Each row of the table is one of 7 elemental crystals, with its density of states near the Fermi level, mean nearest-neighbour distance and density as obtained from HSE06 calculations in the unnamed code.

```
crystal,structure,DOS within 0.2 eV of the Fermi level (states/eV per atom),mean nearest-neighbour distance (Å),density (g/cm³)
Mo,Cccm,0.810,2.655,10.08
W,Cccm,0.730,2.671,18.77
Pt,R-3m,1.128,2.721,21.27
Pt,fcc,1.428,2.777,21.40
Nb,Cccm,0.752,2.830,8.41
Ta,bcc,1.068,2.863,16.64
Ag,fcc,0.238,2.927,10.10
```

For these crystals, the mean nearest-neighbour distance does not follow the density of states near the Fermi level in any clear way.